For 8 point defects in crystals that contain magnesium, the defect formation energy, outward shift of the neighbours and maximum shift of a host atom were calculated with PET-OMat-S in UPET 0.3.1. The values are collected in the following table.

| crystal | crystal structure | defect | defect formation energy (eV) | mean outward shift of neighbours (Å) | max. shift of a host atom (Å) |
|---|---|---|---|---|---|
| MgI2 | – | Mg-on-I antisite, sheet, cell of 36 atoms | 7.1 | 0.22 | 0.2 |
| Mg3CdO4 | Pm-3m | Mg vacancy, cell of 31 atoms | 5.6 | 0.18 | 0.2 |
| MgCu | P4mm | Mg-on-Cu antisite (13-fold site), cell of 24 atoms | 0.4 | 0.07 | 0.1 |
| MgIn2S4 | spinel | In vacancy, cell of 27 atoms | 3.9 | 0.17 | 0.9 |
| Mg5Hg3 | P6_3/mcm | Hg-on-Mg antisite (8-fold site), cell of 32 atoms | 1.1 | 0.07 | 0.1 |
| MgZn3O4 | Cm | Zn vacancy (site 1 of 3), −2.4% biaxial strain in the (11-20) plane, cell of 31 atoms | 5.2 | 0.12 | 0.2 |
| PrMg2 | cubic Laves | Mg-on-Pr antisite, cell of 24 atoms | 0.0 | −0.01 | 0.1 |
| Mg3Zn5S8 | Pm | Mg vacancy (site 3 of 3), cell of 31 atoms | 5.3 | 0.01 | 0.2 |

For most pairs of crystals, the one with the larger outward shift of the neighbours also has the higher defect formation energy. The comparison of the In vacancy in MgIn2S4 with the Mg vacancy in Mg3Zn5S8 departs from the trend: the outward shift of the neighbours is 0.17 Å for the In vacancy in MgIn2S4 and 0.01 Å for the Mg vacancy in Mg3Zn5S8, but the defect formation energy is 3.9 eV and 5.3 eV, so the In vacancy in MgIn2S4 has the lower value. The largest outward shift of the neighbours in the table belongs to the Mg-on-I antisite in MgI2 (0.22 Å), the smallest to the Mg-on-Pr antisite in PrMg2 (−0.01 Å).